The following table gives the density, density of states near the Fermi level and lattice parameter b of 8 crystals of space group Pmmm that contain silicon, as calculated with PBEsol in GPAW 26.7.0.

| crystal | density (g/cm³) | DOS within 0.2 eV of the Fermi level (states/eV per atom) | b (Å) |
|---|---|---|---|
| ZrNbNi2Si4 | 6.176 | 0.879 | 3.682 |
| Ti3NbSi4 | 4.985 | 0.582 | 4.308 |
| Ti2TaPdSi4 | 7.103 | 0.697 | 4.369 |
| Zr2TaVSi4 | 6.957 | 0.493 | 4.541 |
| Zr2HfMoSi4 | 7.170 | 0.591 | 4.635 |
| HfNb3Si4 | 7.466 | 0.464 | 4.645 |
| Zr2HfTaSi4 | 8.049 | 0.499 | 4.689 |
| Na6SiTe | 1.641 | 0.266 | 5.864 |

A tendency was apparent for the density of states near the Fermi level to be lower in crystals whose lattice parameter b was larger. An exception to this tendency was Ti2TaPdSi4: its lattice parameter b was larger than that of Ti3NbSi4 (4.369 Å against 4.308 Å), yet its density of states near the Fermi level was higher (0.697 states/eV per atom against 0.582 states/eV per atom). Of the crystals in the table, ZrNbNi2Si4 had the highest density of states near the Fermi level, at 0.879 states/eV per atom, and Na6SiTe the lowest, at 0.266 states/eV per atom.